### Memo on mean nearest-neighbour distances of crystals of space group I4_1md

For 9 crystals of space group I4_1md I calculated the mean nearest-neighbour distances with SevenNet-0+D3(BJ) in SevenNet. The results are in the table that follows. Mean atomic mass is fixed by the formula, so it is not a result of these calculations.

\begin{tabular}{lrr}
\hline
crystal & mean atomic mass (u) & mean nearest-neighbour distance (Å) \\
\hline
Ba2S3 & 74.17 & 2.691 \\
SiGeO4 & 27.45 & 1.795 \\
TaAs & 127.94 & 2.598 \\
Au2BrCl & 127.32 & 2.357 \\
TiSiO4 & 23.32 & 1.793 \\
ZrSiO4 & 30.55 & 1.813 \\
TaN & 97.48 & 2.224 \\
Au2IBr & 150.19 & 2.488 \\
SnSiO4 & 35.13 & 1.815 \\
\hline
\end{tabular}

Of all entries, Ba2S3 shows the largest mean nearest-neighbour distance (2.691 Å), while TiSiO4 shows the smallest mean nearest-neighbour distance (1.793 Å). I see a tendency for the mean nearest-neighbour distance to follow the mean atomic mass: where the mean atomic mass is higher, the mean nearest-neighbour distance is mostly larger too. An example against the trend: Au2BrCl has a higher mean atomic mass than Ba2S3, 127.32 u compared with 74.17 u, and still a smaller mean nearest-neighbour distance, 2.357 Å compared with 2.691 Å.